Using VASP 6.6.1 and PBE, we determined the basal-plane product of resistivity and mean free path and lattice parameter a of 17 crystals of space group P4mm. The table summarizes these results.

```
crystal,basal-plane product of resistivity and mean free path (×10⁻¹⁶ Ω m²),a (Å)
TaAlCoCu,9.044,2.842
Al3NiRhRu,14.226,3.002
TiPtRuW,9.080,3.235
TaAlCoNi,7.233,2.804
TiTaCuRu,16.684,3.075
TiAlCoCu,9.884,2.837
PtRhIr2,4.357,2.743
CoNiSiGe,11.064,2.814
AlNiAgPt,10.861,2.971
Al3CoNiRu,13.302,2.955
TiAlNiCu,7.141,2.889
TiTaCoRu,12.311,3.080
TiCoCuPd,19.920,3.076
TiAlCoRh,11.329,3.036
Al2Ni2CuPt,9.015,2.950
TiAlCoIr,20.940,2.996
Ni2PdPt,6.098,2.714
```

Among these crystals, the basal-plane product of resistivity and mean free path was largest for TiAlCoIr, with 20.940 ×10⁻¹⁶ Ω m², and smallest for PtRhIr2, with 4.357 ×10⁻¹⁶ Ω m². Across the table, the basal-plane product of resistivity and mean free path and the lattice parameter a mostly increased together. The comparison of Al3CoNiRu with TiPtRuW ran counter to this: a basal-plane product of resistivity and mean free path of 13.302 ×10⁻¹⁶ Ω m² against 9.080 ×10⁻¹⁶ Ω m² came with a lattice parameter a of 2.955 Å against 3.235 Å, so the lattice parameter a of Al3CoNiRu was smaller. A second deviation was observed for TiAlCoIr, whose basal-plane product of resistivity and mean free path of 20.940 ×10⁻¹⁶ Ω m² exceeded the 12.311 ×10⁻¹⁶ Ω m² of TiTaCoRu, and whose lattice parameter a of 2.996 Å was nonetheless smaller than that of TiTaCoRu (3.080 Å). The mean basal-plane product of resistivity and mean free path was 7.882 ×10⁻¹⁶ Ω m² among the 5 crystals that contain platinum and 12.757 ×10⁻¹⁶ Ω m² among the others.